## Computed band gaps across crystals that contain oxygen

For 15 crystals that contain oxygen we calculated the band gaps with GLLB-SC in GPAW 26.7.0, and the results are in the table below. All geometries were relaxed with PBE beforehand. The mean atomic mass is simply derived from the formula, so it does not depend on the calculations.

\begin{tabular}{lrr}
\hline
crystal & band gap (eV) & mean atomic mass (u) \\
\hline
KNbO3 (Amm2) & 4.363 & 36.00 \\
TaAlO4 (I4\_1md) & 5.116 & 45.32 \\
ScAlO3 (R32) & 7.697 & 23.99 \\
Zn2CdO3 (Cmc2\_1) & 1.598 & 48.53 \\
NaGaSi2O6 (C2/c) & 7.138 & 24.49 \\
HfO2 (I4\_1/amd) & 7.554 & 70.16 \\
HfSiO4 (Cmmm) & 4.466 & 45.10 \\
GeSn3O8 (C2/m) & 2.479 & 46.40 \\
TeO2 (P2\_12\_12\_1) & 4.776 & 53.20 \\
MgZnO2 (P-4m2) & 4.195 & 30.42 \\
BaTiO3 (R3m) & 4.647 & 46.64 \\
ZrSnO4 (I4\_1/amd) & 4.952 & 45.66 \\
AlAgO2 (R-3m) & 2.499 & 41.71 \\
Zr2TiPb3O9 (Cm) & 4.720 & 66.39 \\
Zr3HfO8 (Pmm2) & 7.265 & 48.35 \\
\hline
\end{tabular}

The band gap ranges from 1.598 eV for Zn2CdO3 up to 7.697 eV for ScAlO3. There is no clear pattern linking the mean atomic mass to the band gap in this table. Looking at the 3 crystals that contain hafnium, their band gap averages 6.428 eV. The other crystals average 4.515 eV.